For 13 films with (0001) faces, we calculated the ionisation energy, surface energy, minimum direct gap and electron affinity with PBEsol, using Quantum ESPRESSO. The results are given below.

| crystal | crystal structure | film | ionisation energy (eV) | surface energy (J/m²) | minimum direct gap (eV) | electron affinity (eV) |
|---|---|---|---|---|---|---|
| LiNbO3(0001) | R-3 | 9.5 Å | 6.788 | 0.3 | 4.053 | 2.735 |
| Sc2O3(0001) | P-3m1 | 16.7 Å | 6.950 | 0.6 | 4.018 | 3.246 |
| LaCl3(0001) | P6_3/m | 10.8 Å | 6.884 | 0.4 | 3.994 | 2.954 |
| SiO2(0001) | P3_221 | 16.4 Å | 8.359 | 2.4 | 3.868 | 4.546 |
| TiZnO3(0001) | R-3 | 13.8 Å | 6.442 | 0.6 | 3.194 | 3.319 |
| ScInO3(0001) | R-3 | 9.6 Å | 6.489 | 1.2 | 2.963 | 3.526 |
| CdSnO3(0001) | R-3 | 5.0 Å | 6.123 | 0.6 | 1.983 | 4.140 |
| Ga3NO3(0001) | P6_3/m | 6.2 Å | 6.322 | 1.1 | 1.685 | 4.637 |
| B6As(0001) | R-3m | 7.9 Å | 5.587 | 2.7 | 1.325 | 4.286 |
| In2O3(0001) | P3_121 | 4.9 Å | 6.746 | 1.3 | 1.156 | 5.617 |
| Sb(0001) | R-3m | 3.7 Å | 5.123 | 0.3 | 0.941 | 4.193 |
| Sr3GaN3(0001) | P6_3/m | 5.4 Å | 3.386 | 0.6 | 0.877 | 2.552 |
| RbSn3(0001) | P6_3/mmc | 5.4 Å | 3.482 | 0.3 | 0.518 | 2.964 |

The minimum direct gap spans from 0.518 eV for RbSn3(0001) to 4.053 eV for LiNbO3(0001). Crystals with a higher ionisation energy tend to have a larger minimum direct gap as well.

SiO2(0001) departs from this trend. Its ionisation energy is higher than that of LiNbO3(0001) (8.359 eV against 6.788 eV), yet its minimum direct gap is smaller (3.868 eV against 4.053 eV). A second exception is found for In2O3(0001) and CdSnO3(0001). In2O3(0001) has the higher ionisation energy of the two (6.746 eV against 6.123 eV), yet its minimum direct gap is smaller than that of CdSnO3(0001) (1.156 eV against 1.983 eV).